**Band gaps of crystals of space group P-4m2**

I calculated the band gaps of 12 crystals of space group P-4m2 with r2SCAN+D3(BJ) in VASP 6.6.1, and the results are in the table below. These values were computed on structures that had already been relaxed with PBEsol. Unlike the other columns, the mean atomic mass was not calculated but taken from the formula.

| crystal | band gap (eV) | mean atomic mass (u) |
|---|---|---|
| GaInN2 | 0.7 | 53.14 |
| GaInP2 | 1.4 | 61.62 |
| Al2SbAs | 1.1 | 62.66 |
| Ga2SbP | 0.5 | 73.05 |
| ZnHgS2 | 1.0 | 82.52 |
| GaInAs2 | 0.3 | 83.60 |
| In2AsP | 0.6 | 83.88 |
| Ca2Si3Pb3 | 0.0 | 98.25 |
| Bi2TeCl2O | 0.6 | 105.41 |
| In2SbAs | 0.0 | 106.58 |
| Ca2Sn3Pb3 | 0.0 | 132.24 |
| GaInBi2 | 0.0 | 150.63 |

No uniform trend of the band gap accompanies the steps down the group in GaInN2 0.7 eV, GaInP2 1.4 eV, GaInAs2 0.3 eV. Looking down the columns, the crystals with the higher mean atomic mass usually have the smaller band gap.

This does not hold for Bi2TeCl2O and GaInAs2. Although Bi2TeCl2O has a higher mean atomic mass, 105.41 u against 83.60 u, its band gap of 0.6 eV is larger than the 0.3 eV of GaInAs2. The same happens with Al2SbAs and GaInN2. Although Al2SbAs has a higher mean atomic mass than GaInN2 (62.66 u versus 53.14 u), it has a band gap of 1.1 eV, which is larger than the 0.7 eV found for GaInN2. The mean atomic mass is almost the same for ZnHgS2 and GaInAs2, 82.52 u and 83.60 u, while the band gap differs clearly, 1.0 eV against 0.3 eV. Taking the 3 crystals that contain phosphorus on their own, their band gap averages 0.8 eV, against 0.4 eV for the rest.